Calculated density and mean nearest-neighbour distance of crystals that contain carbon

For 12 crystals that contain carbon, the table gives the density and mean nearest-neighbour distance as calculated with rev-vdW-DF2 in VASP.

| crystal | density (g/cm³) | mean nearest-neighbour distance (Å) |
|---|---|---|
| SiC (P6_3/mmc) | 2.3 | 1.788 |
| CoC2S2N2 (C2/m) | 2.8 | 1.406 |
| Zr2Si4GeC5 (P3m1) | 4.5 | 1.995 |
| Si3PbC6 (R3m) | 5.4 | 1.833 |
| Si4SnPbC4 (P3m1) | 5.4 | 2.001 |
| HfSi4SnC4 (R3m) | 5.8 | 2.017 |
| Ga4C (P-43m) | 5.9 | 2.055 |
| Hf3Si3Ge2C4 (P3m1) | 7.2 | 2.095 |
| HfGeSnC (R3m) | 7.6 | 2.320 |
| Nb2Mo2CO3 (P3m1) | 8.2 | 2.177 |
| WMo6C7 (P-6m2) | 9.7 | 2.193 |
| Hf3NbC4 (Pm-3m) | 11.6 | 2.293 |

The table places Hf3NbC4 at one end of the density range, with 11.6 g/cm³, and SiC at the other, with 2.3 g/cm³. As a rule, where the density is higher, the mean nearest-neighbour distance is larger too. One departure is seen for WMo6C7, whose density of 9.7 g/cm³ is higher than the 7.6 g/cm³ of HfGeSnC, while its mean nearest-neighbour distance of 2.193 Å is smaller than the 2.320 Å of HfGeSnC. For the 6 crystals that contain silicon, the mean density is 5.1 g/cm³. For all others it is 7.6 g/cm³. Whether all of these crystals can be made remains open, since calculations of this kind do not show it. Some exist only on paper.